Formation energy, volume per atom and density of crystals of two elements

The table below collects the formation energy, volume per atom and density for 10 crystals of two elements, computed with r2SCAN in VASP 6.6.1. One column doesn't come from the calculations at all. The mean atomic mass follows directly from each formula.

| crystal | structure | formation energy (eV/atom) | volume per atom (Å³) | mean atomic mass (u) | density (g/cm³) |
|---|---|---|---|---|---|
| InI | P6_3/mmc | −0.5451 | 53.14 | 121 | 3.78 |
| AgBi3 | Cmmm | 0.2783 | 28.60 | 184 | 10.67 |
| AgPb3 | Fm-3m | 0.1498 | 27.83 | 182 | 10.88 |
| SiGe11 | Cm | 0.0041 | 22.58 | 69 | 5.07 |
| Mg5Au | R32 | −0.2056 | 19.84 | 53 | 4.44 |
| BaPd5 | P6/mmm | −0.3729 | 19.37 | 112 | 9.56 |
| InO | I4/mmm | −1.5695 | 18.30 | 65 | 5.93 |
| NaAu3 | Fm-3m | −0.1658 | 18.22 | 153 | 13.99 |
| TiAl | Pnma | −0.4260 | 16.04 | 37 | 3.88 |
| Pd2Si | antifluorite | −0.6242 | 15.36 | 80 | 8.68 |

Of all the crystals here, NaAu3 gives the highest density, 13.99 g/cm³, and InI the lowest density, 3.78 g/cm³. On the whole, mean atomic mass and density go up together, in the sense that crystals whose mean atomic mass is higher mostly have a higher density. Not every pair fits. With 121 u, InI has a higher mean atomic mass than InO (65 u), and still its density of 3.78 g/cm³ is lower than that of InO, 5.93 g/cm³. Look at the volumes per atom, 53.14 Å³ for InI and 18.30 Å³ for InO. Density is mean atomic mass over that volume, so the extra room in InI outweighs its heavier atoms and makes it the less dense crystal.